For 17 crystals that contain aluminium, the table lists Fermi velocity and density of states near the Fermi level. These are calculated values, obtained with LDA (VWN) in FLEUR. The structures had already been relaxed with PBEsol before any of these calculations. Just to be clear, the mean atomic masses are not computed results but are simply derived from the formulae.

```
crystal               mean Fermi velocity (×10⁵ m/s)  mean atomic mass (u)  DOS within 0.2 eV of the Fermi level (states/eV per atom)
Al2Ni (antifluorite)                            8.98                    38                                                      0.429
TiAlCoAg (Pmmm)                                 3.05                    60                                                      0.910
AlRu (NiAs type)                                5.71                    64                                                      0.557
AlCu (WC type)                                  8.53                    45                                                      0.242
TiAlCoIr (P4mm)                                 2.38                    82                                                      0.875
MnAl3 (Cu3Au type)                              4.04                    34                                                      0.574
AlCoCu (P3m1)                                   2.58                    50                                                      0.901
TiAlCoPt (P4mm)                                 2.80                    82                                                      0.871
ScAl3 (Cu3Au type)                              7.11                    31                                                      0.330
Sc2ZnAl (Heusler)                               3.26                    46                                                      0.630
NbAl2Pt (I-4m2)                                 3.28                    85                                                      0.773
AlCu (NiAs type)                                7.65                    45                                                      0.256
AlRh (CsCl type)                                5.67                    65                                                      0.273
TiTa2Al (P4/mmm)                                2.92                   109                                                      1.065
MnAl (CsCl type)                                2.65                    41                                                      1.093
AlHg3 (I4/mmm)                                 12.34                   157                                                      0.330
AlNi (R-3m)                                     6.50                    43                                                      0.388
```

There is a general tendency for the Fermi velocity to be lower where the density of states near the Fermi level is higher. Al2Ni goes against this: its density of states near the Fermi level is higher than that of AlRh (0.429 states/eV per atom against 0.273 states/eV per atom), yet its Fermi velocity is higher (8.98 ×10⁵ m/s against 5.67 ×10⁵ m/s).